Calculations with PBEsol in GPAW 26.7.0 gave the volume per atom and band gap shown here for 11 crystals that contain potassium.

```
crystal            volume per atom (Å³)  band gap (eV)
KAs4ClO6 (P6/mmm)                 17.84          3.315
K3Na5S4 (P-43m)                   26.79          2.350
KLuS2 (R-3m)                      23.93          2.104
K2NaRhF6 (Fm-3m)                  14.65          1.892
K4CuAgP2 (C2/m)                   26.33          1.104
K3Ag3As2 (R-3m)                   26.67          1.007
KLiMnS2 (I-4m2)                   20.89          0.277
K2Hg2BiSb (P-6m2)                 34.95          0.000
K2Ga3In3 (R3m)                    24.54          0.000
K4CrCuS4 (I222)                   24.92          0.000
K2CoAgF6 (Fm-3m)                  14.83          0.000
```

Sorting the entries by volume per atom does not bring the band gap into any clear order. K3Na5S4 and K3Ag3As2 have nearly the same volume per atom (26.79 Å³ and 26.67 Å³), but their band gap differs clearly: 2.350 eV and 1.007 eV.